The table below lists the net spin moment per atom, surface energy and density of states near the Fermi level of 8 films that contain caesium, calculated with PBEsol in VASP.

| crystal | crystal structure | film | net moment per atom (μB) | surface energy (J/m²) | DOS within 0.2 eV of the Fermi level (states/eV per atom) |
|---|---|---|---|---|---|
| CsMn2P2(101) | I4/mmm | 7.3 Å | 1.0 | 0.96 | 0.44 |
| CsFe2SiAs(100) | I4mm | 5.5 Å | 0.8 | 0.86 | 0.48 |
| CsNdTe2(11-20) | R-3m | 4.6 Å | 0.8 | 0.35 | 1.81 |
| CsMnP(100) | P4/nmm | 7.6 Å | 0.7 | 0.58 | 0.70 |
| CsFe2As2(101) | I4/mmm | 10.8 Å | 0.5 | 0.91 | 0.85 |
| CsCuBrCl2(100) | Cmcm | 7.2 Å | 0.2 | 0.15 | 0.58 |
| Cs2TiPCl(11-20) | P-6m2 | 8.5 Å | 0.2 | -0.05 | 0.49 |
| Cs2IrCl6(111) | Fm-3m | 17.5 Å | 0.1 | 0.08 | 0.76 |

In general, the surface energy is higher where the net spin moment per atom is larger. The trend does not hold for all pairs. The net spin moment per atom of CsNdTe2(11-20) is larger than that of CsFe2As2(101) (0.8 μB against 0.5 μB), but its surface energy is lower (0.35 J/m² against 0.91 J/m²). Among the entries, CsMn2P2(101) has the largest net spin moment per atom, at 1.0 μB, and Cs2IrCl6(111) has the smallest net spin moment per atom, at 0.1 μB.